### Table of electron affinity, ionisation energy and minimum direct gap, films with (11-20) faces that contain tin

Calculation setup: PBE, code Quantum ESPRESSO. The table gives electron affinity, ionisation energy and minimum direct gap for 9 films with (11-20) faces that contain tin.

| crystal | crystal structure | film | electron affinity (eV) | ionisation energy (eV) | minimum direct gap (eV) |
|---|---|---|---|---|---|
| Sn2Pb3SeS4(11-20) | R3m | 6.4 Å | 3.85 | 4.37 | 0.681 |
| Si3Sn(11-20) | P3m1 | 6.1 Å, H-capped | 3.15 | 5.13 | 2.393 |
| Sn4PbTe2S3(11-20) | R3m | 8.6 Å | 3.59 | 4.55 | 1.003 |
| Ge2SnTe2Se(11-20) | P3m1 | 8.4 Å | 4.06 | 4.77 | 0.855 |
| Si2GeSn(11-20) | R3m | 6.2 Å, H-capped | 3.35 | 4.77 | 1.419 |
| SiSn(11-20) | R-3m | 4.2 Å, H-capped | 3.33 | 5.06 | 1.800 |
| Mg2Sn2BiAs3(11-20) | – | 9 Å, Bi at the surface | 4.34 | 4.69 | 0.347 |
| Si3GeSn2(11-20) | P3m1 | 6.3 Å, H-capped | 3.37 | 4.74 | 1.401 |
| Ge2Sn(11-20) | P3m1 | 6.4 Å, H-capped | 3.80 | 4.67 | 1.068 |

The electron affinity of Mg2Sn2BiAs3(11-20) is the largest in the set (4.34 eV), and that of Si3Sn(11-20) is the smallest (3.15 eV). In most cases, the crystal with the larger minimum direct gap has the smaller electron affinity. The tendency breaks for Ge2SnTe2Se(11-20) and Sn2Pb3SeS4(11-20). Although the minimum direct gap of Ge2SnTe2Se(11-20) (0.855 eV) is larger than that of Sn2Pb3SeS4(11-20) (0.681 eV), the electron affinity of Ge2SnTe2Se(11-20) (4.06 eV) is larger than that of Sn2Pb3SeS4(11-20) (3.85 eV). For the 4 entries that contain silicon, the average electron affinity comes to 3.30 eV, and for the remainder to 3.93 eV.